Density and estimated Vickers hardness of crystals that contain indium

The data set covers 6 crystals that contain indium. For each of them the table gives the density and estimated Vickers hardness, calculated with PBE in VASP.

\begin{tabular}{lrrr}
\hline
crystal & structure & density (g/cm³) & estimated Vickers hardness (GPa) \\
\hline
GaIn2Sb2As & P3m1 & 5.331 & 4 \\
Ga3InSb4 & P-43m & 5.324 & 4 \\
Ga3InSb2As2 & Amm2 & 5.252 & 4 \\
GaIn2As2P & P3m1 & 4.986 & 4 \\
Al2In2SbAs2P & Pm & 4.495 & 5 \\
Al3InAs3P & Pmm2 & 3.877 & 6 \\
\hline
\end{tabular}

Crystals with a higher estimated Vickers hardness mostly have a lower density. The density ranges from 3.877 g/cm³ for Al3InAs3P up to 5.331 g/cm³ for GaIn2Sb2As.